For 20 crystals that contain boron, we calculated the band gaps using HSEsol as implemented in VASP, and the results are collected here. We used structures previously relaxed at the r2SCAN level. Unlike the other columns, the mean atomic mass follows from the composition.

```
crystal            band gap (eV)  mean atomic mass (u)
MoB2 (P6/mmm)               0.00                  39.2
ScAlBN3 (P3m1)              3.76                  20.8
BP (zinc blende)            1.93                  20.9
Al2GaB3As6 (P3m1)           0.87                  50.5
AlInBN3 (P3m1)              2.22                  32.4
CrB3 (R-3m)                 0.00                  21.1
NbB2 (P6/mmm)               0.00                  38.2
In5BN6 (P3m1)               0.73                  55.7
Ni5Pd3B4 (Cm)               0.00                  54.7
ScAl3B4N8 (Pm)              3.62                  17.6
B2PN (P3m1)                 1.13                  16.7
Al2B3N5 (R3m)               3.97                  15.6
MgB2C2 (Pnnm)               2.19                  14.0
BSb (wurtzite)              1.30                  66.3
ScB4N5 (R3m)                2.36                  15.8
BN (wurtzite)               6.41                  12.4
Sc3In4BN8 (P3m1)            1.32                  44.8
AlB2PN2 (P3m1)              0.76                  17.9
BaPt2B2 (I4/mmm)            0.00                 109.8
Pd2B (Pnnm)                 0.00                  74.5
```

The mean atomic mass and the band gap broadly move in opposite directions: where the mean atomic mass is higher, the band gap is mostly smaller. Compare BSb and CrB3: the mean atomic mass is higher for BSb (66.3 u against 21.1 u), while the band gap of BSb is larger (1.30 eV against 0.00 eV). For the 10 crystals that contain nitrogen, the band gap averages 2.63 eV. The other crystals average 0.63 eV.